For 8 point defects in crystals that contain palladium, the distance to the site's neighbours, change in volume per atom and density of states near the Fermi level were calculated with PBEsol in the unnamed code. The values are given below.

| crystal | crystal structure | defect | mean distance to neighbours (Å) | change in volume (%) | DOS within 0.4 eV of the Fermi level (states/eV per atom) |
|---|---|---|---|---|---|
| V3Pd | Pm-3n | 8.33% Mo | 2.7784 | 1.167 | 1.3 |
| Pd | fcc | 6.25% Re | 2.6994 | −0.530 | 1.3 |
| TiPd3 | P6_3/mmc | 8.33% Au | 2.7592 | 1.197 | 0.7 |
| PdSe2 | Pa-3 | Rh-doped, cell of 24 atoms | 2.4944 | −1.000 | 0.6 |
| Au2PdSn3 | P-3m1 | 16.7% Zn | 2.7759 | 0.753 | 0.4 |
| Cu3Pd | R-3m | 25% Zn, −1% biaxial strain in the (111) plane | 2.5518 | −0.607 | 0.3 |
| PdPtSi2 | Pmc2_1 | Au-doped, cell of 32 atoms | 2.6979 | 0.800 | 0.3 |
| Pd2PtIrSi4 | Pm | 12.5% Cd | 2.7404 | 1.690 | 0.2 |

A larger change in volume per atom tends to go with a larger distance to the site's neighbours, though not in every case. Against the tendency, the distance to the site's neighbours of Pd2PtIrSi4 with 12.5% Cd is smaller than that of V3Pd with 8.33% Mo (2.7404 Å against 2.7784 Å), although Pd2PtIrSi4 with 12.5% Cd has the larger change in volume per atom (1.690 % against 1.167 %). Change in volume per atom: maximum for Pd2PtIrSi4 with 12.5% Cd (1.690 %), minimum for Rh-doped PdSe2 (−1.000 %).